Crystals of space group C2/m that contain oxygen: effective electron mass and minimum direct gap

For 9 crystals of space group C2/m that contain oxygen, the effective electron mass and minimum direct gap given here were computed with r2SCAN, using VASP.

\begin{tabular}{lrr}
\hline
crystal & electron mass (mₑ) & minimum direct gap (eV) \\
\hline
Cd2GeSn2O8 & 0.22 & 1.3 \\
GaSbO4 & 0.25 & 2.2 \\
SiGeSn2O8 & 0.27 & 2.3 \\
MgZn2SnO4 & 0.66 & 1.6 \\
Ti2SiGeO8 & 0.74 & 1.6 \\
Si3CO8 & 0.75 & 3.5 \\
Zr3HfO8 & 0.90 & 4.2 \\
Zr3Hf2O10 & 0.94 & 4.1 \\
LaScO3 & 1.05 & 3.6 \\
\hline
\end{tabular}

The minimum direct gap ranges from 1.3 eV for Cd2GeSn2O8 to 4.2 eV for Zr3HfO8. There is a broad tendency for the minimum direct gap to follow the effective electron mass, so that a larger effective electron mass mostly comes with a larger minimum direct gap. Among the crystals that break the pattern are Ti2SiGeO8 and SiGeSn2O8, where a larger effective electron mass for Ti2SiGeO8 (0.74 mₑ against 0.27 mₑ) goes with a smaller minimum direct gap (1.6 eV against 2.3 eV). A similar exception holds for LaScO3 compared with Zr3HfO8: with 1.05 mₑ against 0.90 mₑ, LaScO3 has the larger effective electron mass, but its minimum direct gap is smaller, at 3.6 eV as opposed to 4.2 eV for Zr3HfO8.